**Crystals of three elements: bulk modulus and Poisson's ratio**

The table below lists the bulk modulus and Poisson's ratio of 9 crystals of three elements. All values were calculated with EAM in LAMMPS.

| crystal | bulk modulus (GPa) | Poisson's ratio |
|---|---|---|
| Co3NiCu4 (Pm) | 141.5 | 0.302 |
| Ag2Au2Pt (P2/m) | 151.5 | 0.388 |
| FeCoNi (Pmc2_1) | 153.4 | 0.347 |
| Fe3Ni4Pt (I4/mmm) | 173.6 | 0.352 |
| Fe2Co3Pd3 (P-4m2) | 177.5 | 0.362 |
| FeNi6Pt (P4/mmm) | 185.8 | 0.331 |
| CuPt2W (P4/mmm) | 187.7 | 0.383 |
| Co2Ni4Pt3 (C2/m) | 203.1 | 0.370 |
| TaW2Mo (Ama2) | 268.8 | 0.300 |

Of all the crystals listed, TaW2Mo has the highest bulk modulus, at 268.8 GPa. The lowest value belongs to Co3NiCu4, at 141.5 GPa. We see no clear trend connecting the bulk modulus to the Poisson's ratio here.